Calculated values: effective electron mass and band gap of crystals of space group C2/m

Calculations with LDA in GPAW supplied the effective electron mass and band gap of the 6 crystals of space group C2/m shown in the table. All structures had been relaxed with PBEsol prior to the calculations reported here. Mean atomic masses in the table follow from the formulas and are not outputs of the calculations.

```
crystal    electron mass (mₑ)  band gap (eV)  mean atomic mass (u)
MgV2O6                  2.604           2.44                    25
MgCd2C3N6               0.848           2.36                    31
LiGaSiO4                0.420           3.50                    24
Zn3CdF8                 0.419           2.90                    38
In4GeO8                 0.203           1.02                    51
Ga2HgSe2                0.108           0.91                   100
```

LiGaSiO4 shows the largest band gap in the table (3.50 eV), while Ga2HgSe2 shows the smallest band gap (0.91 eV). Crystals with a larger band gap generally have a lower mean atomic mass. One departure from the trend concerns Zn3CdF8 and MgV2O6. The band gap is 2.90 eV for Zn3CdF8 and 2.44 eV for MgV2O6, while the mean atomic mass is 38 u and 25 u respectively, so the mean atomic mass of Zn3CdF8 is higher.